### Crystals of space group Pm that contain arsenic, formation energy, lattice parameter b and volume per atom

For 12 crystals of space group Pm that contain arsenic we now have formation energy, lattice parameter b and volume per atom, calculated at the LDA level in SIESTA. They are all in the table.

```
crystal	formation energy (eV/atom)	b (Å)	volume per atom (Å³)
Ga2In2As3P	-0.27	4.087	24.302
Al3Ga2InAs6	-0.39	4.041	23.269
Ga2Sb2As3P	-0.05	3.905	25.409
In4SbAs2N	-0.08	4.135	25.448
Al2Ga2As3P	-0.43	3.957	21.890
TaPtAs2Cl2	-0.58	3.082	19.968
TaPtAs2Br2	-0.46	3.231	21.518
AlGa6InAs8	-0.33	4.026	23.031
AlIn3As4	-0.28	4.202	26.412
TaPtAs2I2	-0.33	3.626	24.364
GaInAsN	-0.14	3.661	18.633
Ga2In2SbAsP2	-0.21	4.128	24.935
```

The lattice parameter b runs from 3.082 Å for TaPtAs2Cl2 up to 4.202 Å for AlIn3As4. Lattice parameter b and volume per atom tend to go up together here: where the lattice parameter b is larger, the volume per atom is mostly larger as well. Ga2In2As3P and Ga2Sb2As3P don't fit this. The lattice parameter b of Ga2In2As3P is larger (4.087 Å vs. 3.905 Å), but its volume per atom of 24.302 Å³ is smaller than the 25.409 Å³ of Ga2Sb2As3P. Splitting the table: the 3 crystals that contain tantalum average 3.313 Å in lattice parameter b, the rest 4.016 Å. Where only one element changes down a group, the lattice parameter b goes up every time: TaPtAs2Cl2 3.082 Å, TaPtAs2Br2 3.231 Å, TaPtAs2I2 3.626 Å. TaPtAs2I2 and GaInAsN sit side by side in lattice parameter b, at 3.626 Å and 3.661 Å, but come apart in volume per atom, at 24.364 Å³ and 18.633 Å³.